What follows are the calculated elastic constant C12, static permittivity, elastic constant C13 and elastic constant C33 of 9 crystals of three elements. The method was PBE, and the program was VASP 6.6.1.

```
crystal,structure,C12 (GPa),static relative permittivity,C13 (GPa),C33 (GPa)
Mg3Se2S,P3m1,36,7.12,31.3,83
GaBO3,R-3c,147,11.14,92.8,252
Al2GaP3,P3m1,49,11.21,39.2,163
GaAgO2,P6_3/mmc,81,11.49,68.1,382
ScGa2N3,P6_3mc,101,12.35,95.0,264
LiAlO2,R-3m,86,12.40,27.5,253
Mg2PI,P3m1,25,13.63,19.2,90
SrMg2P2,P-3m1,32,14.47,27.0,99
LiTaO3,R-3,107,22.72,16.4,116
```

At the top of the static permittivity scale sits LiTaO3, with 22.72. At the bottom sits Mg3Se2S, with 7.12. Crystals with a higher static permittivity tend to have a lower elastic constant C13. ScGa2N3 and Mg3Se2S break the pattern. The static permittivity of ScGa2N3, 12.35, is higher than the 7.12 of Mg3Se2S. Even so, its elastic constant C13 is higher: 95.0 GPa against 31.3 GPa. By static permittivity, ScGa2N3 and LiAlO2 are close to twins, at 12.35 and 12.40. By elastic constant C13, they are clearly apart, at 95.0 GPa and 27.5 GPa.